The table below gives the mean nearest-neighbour distance and surface energy for 7 films with (001) faces. All numbers come from SevenNet-0 calculations run in SevenNet 0.13.0.

```
crystal       crystal structure    film  mean nearest-neighbour distance (Å)  surface energy (J/m²)
ZnSb2O6(001)           P4_2/mnm   9.3 Å                                 1.96                  1.695
HfTi4N5(001)               Immm  15.3 Å                                 2.09                  2.456
Ta2VC3(001)                Immm   9.2 Å                                 2.11                  2.957
CoIrSi2(001)               P2_1   4.6 Å                                 2.31                  0.807
Cu(001)                     fcc  10.9 Å                                 2.54                  1.485
WMo2Si6(001)               C222   6.6 Å                                 2.54                  1.113
WGe2(001)                I4/mmm  16.4 Å                                 2.66                  0.096
```

Most crystals with a higher surface energy show a smaller mean nearest-neighbour distance. This does not have to hold for every pair. Comparing Ta2VC3(001) and ZnSb2O6(001) shows an exception. The surface energy is higher for Ta2VC3(001) (2.957 J/m²) than for ZnSb2O6(001) (1.695 J/m²). The mean nearest-neighbour distance, however, is larger for Ta2VC3(001) (2.11 Å) than for ZnSb2O6(001) (1.96 Å). Among these crystals, the surface energy is highest for Ta2VC3(001), with 2.957 J/m². It is lowest for WGe2(001), with 0.096 J/m².